Here you will find 8 aluminium-doped crystals, each with its gap between filled and empty levels and maximum atomic spin moment. None of these values are measured. They come from HSE06 calculations run in the unnamed plane-wave code. The crystal structures were relaxed beforehand with a different method, r2SCAN.

```
crystal    crystal structure                      defect  gap between filled and empty levels (eV)  max. spin moment of an atom (μB)
Mg2HfGeO6                 R3  Al-doped, cell of 40 atoms                                      0.32                             0.172
ZnSnO3                   R3c  Al-doped, cell of 40 atoms                                      0.00                             0.132
CuPN2                  I-42d  Al-doped, cell of 32 atoms                                      0.00                             0.205
ZrHfTi2O8                 Cm  Al-doped, cell of 36 atoms                                      0.46                             0.282
BaGeB2O6                 R-3  Al-doped, cell of 70 atoms                                      0.48                             0.095
PbO2                    Pa-3  Al-doped, cell of 48 atoms                                      0.15                             0.513
Ta2NiO6             P4_2/mnm  Al-doped, cell of 36 atoms                                      0.00                             1.742
Si3GeO8                   C2  Al-doped, cell of 48 atoms                                      0.62                             0.217
```

The 3 crystals that contain germanium have a mean gap between filled and empty levels of 0.47 eV. The others have a mean of 0.12 eV. Knowing the gap between filled and empty levels of a crystal in this table tells you little about its maximum atomic spin moment.